Crystals of space group Pm that contain sulfur: calculated volume per atom and band gap

For 10 crystals of space group Pm that contain sulfur, we calculated the volume per atom and band gap with PBEsol, using VASP, and the results are collected in the table below.

<table>
<tr><th>crystal</th><th>volume per atom (Å³)</th><th>band gap (eV)</th></tr>
<tr><td>MgZn3S4</td><td>20.07</td><td>2.30</td></tr>
<tr><td>Ba4Ge2TeSe4S3</td><td>29.59</td><td>1.31</td></tr>
<tr><td>Pb4TeSeS2</td><td>28.91</td><td>0.38</td></tr>
<tr><td>ScRh6C2S2</td><td>13.04</td><td>0.00</td></tr>
<tr><td>Zn2Hg4Te3SeS2</td><td>28.13</td><td>0.00</td></tr>
<tr><td>Nb2VMoS8</td><td>17.42</td><td>0.00</td></tr>
<tr><td>MgZn2Hg2Te3S2</td><td>27.80</td><td>0.00</td></tr>
<tr><td>ZnHgSeSO8</td><td>12.52</td><td>1.73</td></tr>
<tr><td>Zn3Cd3Te4S2</td><td>27.75</td><td>0.18</td></tr>
<tr><td>Hg6TeSe3S2</td><td>28.68</td><td>0.00</td></tr>
</table>

Within this table, the band gap and the volume per atom show no clear relation to each other.